The table lists density of states near the Fermi level, surface energy and mean nearest-neighbour distance for 15 films with (001) faces, calculated with LDA in SIESTA 5.4.2.

```
crystal       crystal structure    film  DOS within 0.2 eV of the Fermi level (states/eV per atom)  surface energy (J/m²)  mean nearest-neighbour distance (Å)
IrO2(001)                rutile   8.0 Å                                                       0.84                    3.4                                1.903
TiN(001)              rock salt  10.5 Å                                                       0.40                    1.8                                2.049
Ti2N(001)              I4_1/amd   4.4 Å                                                       0.56                    2.2                                2.064
Ti2NbN3(001)             I4/mmm  12.8 Å                                                       0.52                    2.0                                2.067
Sr2CrO4(001)             I4/mmm   6.3 Å                                                       0.39                    0.9                                2.088
TaC(001)              rock salt   9.0 Å                                                       0.30                    2.1                                2.115
HfN(001)              rock salt  11.4 Å                                                       0.29                    1.9                                2.190
NiSi(001)                 P2_13   6.8 Å                                                       0.37                    1.4                                2.284
TiSi2(001)                 Fddd  10.7 Å                                                       0.55                    2.3                                2.496
WMo2(001)                  Fmmm  20.0 Å                                                       0.69                    3.4                                2.675
Pt2Mo(001)                 Immm  12.4 Å                                                       0.84                    3.1                                2.683
CrGeTe2(001)               Pnnm   8.1 Å                                                       0.29                    0.6                                2.720
MnAu2(001)               I4/mmm   4.3 Å                                                       0.48                    2.0                                2.728
ZrAg(001)                P4/nmm   6.5 Å                                                       2.05                    2.9                                2.837
ScSb(001)             rock salt  11.5 Å                                                       0.19                    0.8                                2.845
```

The density of states near the Fermi level and the surface energy tend to rise together: a higher density of states near the Fermi level usually comes with a higher surface energy. TiN(001) and TaC(001) go against this. The density of states near the Fermi level is 0.40 states/eV per atom for TiN(001) and 0.30 states/eV per atom for TaC(001), while the surface energy is 1.8 J/m² for TiN(001) and 2.1 J/m² for TaC(001), so TiN(001) has the lower surface energy despite its higher density of states near the Fermi level.